Calculated longitudinal speed of sound, Young's modulus, transverse speed of sound and bulk modulus for crystals of three elements

Listed here are 15 crystals of three elements together with their longitudinal speed of sound, Young's modulus, transverse speed of sound and bulk modulus. The values come from PBE calculations run in VASP.

| crystal | longitudinal speed of sound (km/s) | Young's modulus (GPa) | transverse speed of sound (km/s) | bulk modulus (GPa) |
|---|---|---|---|---|
| LiBeAs (P6_3/mmc) | 5.479 | 86 | 3.319 | 49.2 |
| BaLiBi (P-6m2) | 2.969 | 44 | 1.785 | 26.1 |
| TlMo3N (Pm-3m) | 5.837 | 303 | 3.231 | 228.8 |
| Rb2WCl6 (Fm-3m) | 2.245 | 14 | 1.220 | 10.9 |
| ZnCd3S4 (P-43m) | 4.322 | 54 | 2.119 | 57.1 |
| ZrTaSi2 (R-3m) | 5.317 | 150 | 2.760 | 135.1 |
| TiFeTe (half-Heusler) | 5.678 | 190 | 3.130 | 144.9 |
| Al3RhIr2 (P4/mmm) | 5.606 | 277 | 3.056 | 218.7 |
| BaPbO3 (cubic perovskite) | 4.741 | 149 | 2.757 | 97.0 |
| MgZnO2 (P4/mmm) | 7.371 | 223 | 4.160 | 159.3 |
| TaNb3P4 (Pmm2) | 6.652 | 272 | 3.771 | 190.9 |
| Pb5Te4S (I4/mmm) | 3.019 | 59 | 1.739 | 39.3 |
| NaMnO2 (C2/m) | 6.251 | 136 | 3.714 | 83.1 |
| Al3SbP2 (P3m1) | 6.215 | 98 | 3.547 | 67.5 |
| TaCu2Ru (P4/mmm) | 4.849 | 174 | 2.298 | 200.3 |

Of all entries, Rb2WCl6 shows the lowest Young's modulus, 14 GPa, while TlMo3N shows the highest, 303 GPa. Crystals with a higher Young's modulus tend to have a higher bulk modulus as well. One exception is MgZnO2. Its Young's modulus of 223 GPa is higher than the 174 GPa of TaCu2Ru, but its bulk modulus, 159.3 GPa, is lower than that of TaCu2Ru, 200.3 GPa.